## Defect formation energy, density of states near the Fermi level and outward shift of the neighbours of point defects in crystals that contain aluminium

The table below lists the defect formation energy, density of states near the Fermi level and outward shift of the neighbours of 10 point defects in crystals that contain aluminium, as calculated with PBEsol in the unnamed plane-wave code.

| crystal | crystal structure | defect | defect formation energy (eV) | DOS within 0.4 eV of the Fermi level (states/eV per atom) | mean outward shift of neighbours (Å) |
|---|---|---|---|---|---|
| Zr5Al2C3 | R-3m | C vacancy (site 2 of 2), cell of 29 atoms | 3.1 | 0.4 | 0.064 |
| La2MgZn3Al4 | P-4m2 | Mg-on-Al antisite (site 2 of 3), cell of 30 atoms | 0.5 | 0.4 | 0.060 |
| Al2NiPt | I4/mmm | Pt-on-Ni antisite, cell of 32 atoms | -0.5 | 0.4 | 0.039 |
| CaAl2Ni3 | P6/mmm | Ni vacancy, cell of 35 atoms | 1.6 | 0.5 | 0.033 |
| ThAl2Au2 | P4/nmm | Au-on-Th antisite, cell of 30 atoms | 3.7 | 0.4 | 0.014 |
| Ti3Al5Co4 | Pm | Al-on-Ti antisite (site 2 of 3), cell of 24 atoms | 0.7 | 0.7 | 0.003 |
| Al2WMo5 | P-4m2 | W vacancy, cell of 31 atoms | 3.4 | 0.5 | -0.007 |
| Al10Ni3Rh2 | P4/mmm | Ni-on-Al antisite (next to 6 Al and 4 Ni), cell of 30 atoms | 0.5 | 0.4 | -0.016 |
| Al4CuIr | I422 | Cu vacancy, cell of 23 atoms | 1.1 | 0.4 | -0.035 |
| LaAl2Ge2 | P-3m1 | La vacancy, −1.5% biaxial strain in the (0001) plane, cell of 44 atoms | 2.9 | 0.3 | -0.093 |

Comparing the density of states near the Fermi level with the outward shift of the neighbours across the table reveals no consistent pattern.

All defects are taken to be neutral. Their energies are given for atoms exchanged with the pure elements.